## Films that contain tin: calculated electron affinity, minimum direct gap, mean nearest-neighbour distance and ionisation energy

We calculated the electron affinity, minimum direct gap, mean nearest-neighbour distance and ionisation energy of 8 films that contain tin with r2SCAN+D3(BJ), using the unnamed code, and the results are collected in the following table.

```
crystal          crystal structure    film  electron affinity (eV)  minimum direct gap (eV)  mean nearest-neighbour distance (Å)  ionisation energy (eV)
Zn2GeSnAs4(100)                I-4  14.4 Å                     4.6                     0.78                                 2.44                     5.2
Mg2SnS3(10-10)               P-3m1   6.6 Å                     3.4                     2.66                                 2.43                     6.0
Ag2SnSeS2(100)              Cmc2_1   6.1 Å                     4.2                     1.91                                 2.42                     5.9
BeSnP2(110)                  I-42d   7.6 Å                     4.6                     1.32                                 2.23                     5.5
Sr2SnO4(110)                  Cmce   5.2 Å                     2.0                     2.73                                 2.12                     4.6
Sr2HfSnO6(100)                I4/m  11.3 Å                     3.0                     3.36                                 2.11                     6.3
SnO2(101)                   rutile  10.8 Å                     6.2                     1.34                                 2.02                     7.5
Li2SnF6(10-10)               P-31m   8.7 Å                     2.8                     6.58                                 1.93                     9.3
```

As a rule, though not without exceptions, crystals whose ionisation energy is higher have a smaller mean nearest-neighbour distance. An exception is Mg2SnS3(10-10): its ionisation energy (6.0 eV) is higher than that of Sr2SnO4(110) (4.6 eV), yet its mean nearest-neighbour distance (2.43 Å) is larger than that of Sr2SnO4(110) (2.12 Å).